**Table of densities of states near the Fermi level for crystals of space group F-43m**

The table below gives calculated densities of states near the Fermi level for 15 crystals of space group F-43m, obtained with AM05 as implemented in SIESTA 5.4.2. Structures were taken as relaxed with PBEsol prior to the calculations reported here. The mean atomic mass is not a calculated result. It follows directly from the chemical formula.

```
crystal   mean atomic mass (u)  DOS within 0.2 eV of the Fermi level (states/eV per atom)
ZrNi4Ag                  72.31                                                       0.66
ZrInNi4                  73.47                                                       0.86
ZrNi4Pd                  72.07                                                       1.05
VAlFeCo                  48.18                                                       0.88
NbCo4Mo                  70.76                                                       1.79
ZrZnNi4                  65.23                                                       0.61
SrLaCd4                 112.69                                                       0.54
CaLaCd4                 104.77                                                       0.49
KLaCd4                  104.61                                                       0.74
BaLaCd4                 120.98                                                       0.68
MnCoRhGe                 72.35                                                       0.31
NbCo4W                   85.41                                                       1.70
Li2GaAu                  70.14                                                       0.29
TaNbCo4                  84.93                                                       1.54
TiNbCo4                  62.75                                                       1.51
```

Across these entries, density of states near the Fermi level does not follow mean atomic mass in any obvious way. For CaLaCd4 0.49 states/eV per atom, SrLaCd4 0.54 states/eV per atom, BaLaCd4 0.68 states/eV per atom, the density of states near the Fermi level increases without interruption as the changing element moves down its group.